### Crystals that contain palladium: mean nearest-neighbour distance and shear modulus

The values in the following table are mean nearest-neighbour distance and shear modulus for 14 crystals that contain palladium, all computed with MEAM in LAMMPS 22 Jul 2025.

| crystal | structure | mean nearest-neighbour distance (Å) | shear modulus (GPa) |
|---|---|---|---|
| Co3Pd | Pmmm | 2.5182 | 111 |
| Co3Pd2 | R-3m | 2.5590 | 94 |
| Ni6Pd | R-3 | 2.4995 | 80 |
| Ni3Pd | P6_3/mmc | 2.5405 | 78 |
| Ni3Pd | Pmmn | 2.5305 | 76 |
| Ni3Pd | Pmmm | 2.5128 | 75 |
| Ni5Pd3 | P2/m | 2.5755 | 71 |
| Ni5Pd2 | C2/m | 2.5677 | 71 |
| NiPd | P4mm | 2.5880 | 66 |
| Ni3Pd2 | Immm | 2.5286 | 62 |
| NiPd | C2/m | 2.5867 | 62 |
| CuPd3 | Cu3Au type | 2.6921 | 50 |
| FePd3 | Pmmn | 2.6909 | 46 |
| FePd3 | Pmmm | 2.7167 | 46 |

Of all entries, FePd3 (Pmmm) shows the largest mean nearest-neighbour distance (2.7167 Å) and Ni6Pd the smallest (2.4995 Å). Crystals with a larger mean nearest-neighbour distance tend to have a lower shear modulus, though not in every case. The tendency does not hold for Co3Pd2 and Ni3Pd (Pmmm). Although Co3Pd2 has the larger mean nearest-neighbour distance, 2.5590 Å compared with 2.5128 Å, its shear modulus of 94 GPa is higher than the 75 GPa of Ni3Pd (Pmmm). Although Co3Pd and Ni3Pd (Pmmm) share nearly the same mean nearest-neighbour distance (2.5182 Å, 2.5128 Å), they differ clearly in shear modulus (111 GPa, 75 GPa).